For 6 crystals of two elements, the table gives the formation energy, mean nearest-neighbour distance, effective electron mass and effective hole mass that r2SCAN calculations in VASP 6.6.1 yield.

| crystal | formation energy (eV/atom) | mean nearest-neighbour distance (Å) | electron mass (mₑ) | hole mass (mₑ) |
|---|---|---|---|---|
| HgP4 (P4_12_12) | 0.05 | 2.278 | 0.248 | 0.993 |
| Na2Se (antifluorite) | -1.27 | 2.936 | 0.263 | 0.886 |
| Si3N4 (Fd-3m) | -1.16 | 1.803 | 0.383 | 0.753 |
| Hf3N4 (Fd-3m) | -1.97 | 2.106 | 0.294 | 0.650 |
| GaN (zinc blende) | -0.67 | 1.952 | 0.171 | 0.377 |
| GaSb (zinc blende) | -0.23 | 2.657 | 0.022 | 0.055 |

The effective electron mass and the formation energy tend to move in opposite directions: a larger effective electron mass usually comes with a lower formation energy. Compare HgP4 with GaN: the effective electron mass is 0.248 mₑ for HgP4 and 0.171 mₑ for GaN, while the formation energy is 0.05 eV/atom and -0.67 eV/atom. So the crystal with the larger effective electron mass here has the higher formation energy. Of all entries, HgP4 has the highest formation energy, at 0.05 eV/atom, and Hf3N4 the lowest formation energy, at -1.97 eV/atom.